## Band gap and formation energy for crystals that contain cadmium

We calculated the band gap and formation energy for 13 crystals that contain cadmium with PBE+D3(BJ) in Quantum ESPRESSO 7.5, and the results are listed below. The mean atomic mass only depends on which atoms are in the formula, so it is not part of the calculated results.

```
crystal	structure	band gap (eV)	mean atomic mass (u)	formation energy (eV/atom)
CdS	WC type	0.0	72	-0.42
Cd3SeS2	P-3m1	0.0	80	-0.58
ZnCdNCl	P3m1	0.0	57	-0.11
CdHg3Br8	Pmm2	1.4	113	-0.72
ZnCdHg2I8	I-42m	1.5	133	-0.70
CdHg3I3Br5	Pmm2	1.2	125	-0.68
CdPbSe2	P-6m2	0.0	119	-0.25
CdGeS3	R3m	0.0	56	-0.29
MgCdCl4	P2/c	4.0	46	-1.60
Zn2Cd3Sn3O8	P4mm	0.0	60	-0.96
AlInCdS4	R3m	0.8	55	-0.79
MgCd2Cl6	P-31m	3.8	51	-1.48
CdHg3I5Br3	Pmm2	1.1	132	-0.66
```

As a general tendency, the formation energy is lower where the band gap is larger. Here is one case that does not fit: the band gap is 1.1 eV for CdHg3I5Br3 and 0.0 eV for Zn2Cd3Sn3O8, while the formation energy is −0.66 eV/atom for CdHg3I5Br3 and −0.96 eV/atom for Zn2Cd3Sn3O8, so CdHg3I5Br3 has the higher formation energy of the two.

As a rule, PBE+D3(BJ) gives band gaps that are smaller than measured.